## Work function and mean nearest-neighbour distance calculated for films with (10-10) faces

Using the unnamed code with r2SCAN, we computed the work function and mean nearest-neighbour distance of 20 films with (10-10) faces, and the table reports the results.

| crystal | crystal structure | film | work function (eV) | mean nearest-neighbour distance (Å) |
|---|---|---|---|---|
| Y2CO(10-10) | R-3m | 4.0 Å | 3.225 | 2.1805 |
| ThRh2(10-10) | P6_3/mmc | 16.2 Å | 3.332 | 2.7076 |
| Ta2C(10-10) | CdI2 type | 8.0 Å | 3.722 | 2.1433 |
| Ti2GaC(10-10) | P6_3/mmc | 13.2 Å | 3.817 | 2.2494 |
| Zn5Au(10-10) | P-62m | 12.4 Å | 3.886 | 2.6160 |
| NbS(10-10) | NiAs type | 11.3 Å | 4.061 | 2.4506 |
| Si3Ge6SnPb2(10-10) | P31m | 18.7 Å | 4.126 | 2.5000 |
| TaNb5N6(10-10) | P-62m | 8.9 Å | 4.130 | 2.1554 |
| ScAgGe(10-10) | P-62m | 15.7 Å | 4.163 | 2.6888 |
| Ti3In3Ir2(10-10) | P-62m | 19.0 Å | 4.168 | 2.6902 |
| Nb2AlC(10-10) | P6_3/mmc | 8.0 Å | 4.203 | 2.2889 |
| Ta2NbC3(10-10) | P-3m1 | 11.0 Å | 4.222 | 2.1169 |
| AuSn(10-10) | NiAs type | 7.5 Å | 4.294 | 2.7859 |
| W2Mo(10-10) | CdI2 type | 15.4 Å | 4.323 | 2.6456 |
| CuSn(10-10) | NiAs type | 10.7 Å | 4.480 | 2.5674 |
| ZrTa2C3(10-10) | P-3m1 | 11.0 Å | 4.488 | 2.1145 |
| ZrTa2N3(10-10) | P-62m | 9.2 Å | 4.859 | 2.0647 |
| CuAuSnSb(10-10) | – | 7 Å, Sb at the surface | 5.042 | 2.6119 |
| Co2PdSi6(10-10) | P-3m1 | 6.5 Å | 5.043 | 2.2809 |
| Pd3Te4S2(10-10) | – | 11 Å, S at the surface | 5.396 | 2.5579 |

The values of the work function span a range between Y2CO(10-10), at 3.225 eV, and Pd3Te4S2(10-10), at 5.396 eV. Within this table, the work function and the mean nearest-neighbour distance show no clear relation. Although the work function of Ta2NbC3(10-10) (4.222 eV) is close to that of AuSn(10-10) (4.294 eV), their mean nearest-neighbour distances differ clearly, at 2.1169 Å and 2.7859 Å.